For 13 antimony-doped crystals that contain oxygen, the table reports change in volume per atom, distance to the site's neighbours and maximum gap near the Fermi level as obtained from calculations with PBE. These calculations were carried out in VASP 6.6.1.

| crystal | crystal structure | defect | change in volume (%) | mean distance to neighbours (Å) | max. gap near the Fermi level (eV) |
|---|---|---|---|---|---|
| ZnCO3 | R-3c | Sb-doped, cell of 30 atoms | 8.15 | 2.4699 | 2.386 |
| BaSrZrHfO6 | I-4 | Sb-doped, cell of 40 atoms | 0.46 | 2.1484 | 2.111 |
| Ba2ZrPbO6 | P4/mmm | Sb-doped, cell of 40 atoms | 0.74 | 2.0398 | 0.673 |
| Zn2SnO4 | Imma | Sb-doped, cell of 28 atoms | 1.27 | 2.0785 | 0.566 |
| ZnCdSn2O6 | R3 | Sb-doped, cell of 40 atoms | 1.06 | 2.0542 | 0.909 |
| Ba2ZrTiO6 | Fm-3m | Sb-doped, cell of 40 atoms | 0.43 | 2.1387 | 1.183 |
| InGaZnO4 | R3m | Sb-doped, cell of 28 atoms | 4.84 | 2.2077 | 0.788 |
| TiSi2SnO8 | Immm | Sb-doped, cell of 36 atoms | 4.11 | 2.0381 | 1.672 |
| HfSn3O8 | Cmmm | Sb-doped, cell of 24 atoms | 1.29 | 2.1114 | 1.058 |
| PbTiO3 | I4/m | Sb-doped, cell of 40 atoms | −0.52 | 2.3147 | 2.238 |
| Sr2HfSnO6 | I4/m | Sb-doped, cell of 40 atoms | 0.89 | 2.1262 | 2.368 |
| ZrHfO4 | P-4m2 | Sb-doped, cell of 24 atoms | 1.24 | 2.1034 | 1.992 |
| LaTi2TaO8 | I-4m2 | Sb-doped, cell of 36 atoms | 2.00 | 1.9852 | 1.080 |

Of the crystals listed, Sb-doped ZnCO3 has the largest change in volume per atom, at 8.15 %. The smallest change in volume per atom belongs to Sb-doped PbTiO3, at −0.52 %. The distance to the site's neighbours and the change in volume per atom do not appear to be related in any clear way in these data. Crystals that contain zinc number 4 in this table. Their mean change in volume per atom is 3.83 %, compared with 1.18 % for the others.